Table of elastic constant C11 and elastic constant C13 for crystals that contain phosphorus

Below are the elastic constant C11 and elastic constant C13 of 10 crystals that contain phosphorus. All values were calculated with PET-MAD-S 1.6 using UPET.

| crystal | structure | C11 (GPa) | C13 (GPa) |
|---|---|---|---|
| Hf3Ru3As2P | P-6 | 311 | 125.5 |
| WP | wurtzite | 127 | 125.5 |
| Pd8PI | P-4 | 166 | 100.5 |
| B3P2N | P3m1 | 359 | 67.5 |
| Mo2P2O | R-3m | 183 | 32.1 |
| Ga5As4P | R3m | 129 | 29.5 |
| Ga2AsP | P3m1 | 136 | 28.6 |
| LiPbP | P4_2/mmc | 70 | 27.5 |
| Ge3Sn3P6N2 | P-6 | 84 | 21.9 |
| Na3Li3P2 | P3m1 | 47 | 4.3 |

On the whole, the elastic constant C11 follows the elastic constant C13 upward, although some crystals may not fit the trend. The trend does not hold for WP compared with Mo2P2O. With 125.5 GPa against 32.1 GPa, WP has the higher elastic constant C13, but its elastic constant C11 of 127 GPa is lower than that of Mo2P2O, which is 183 GPa.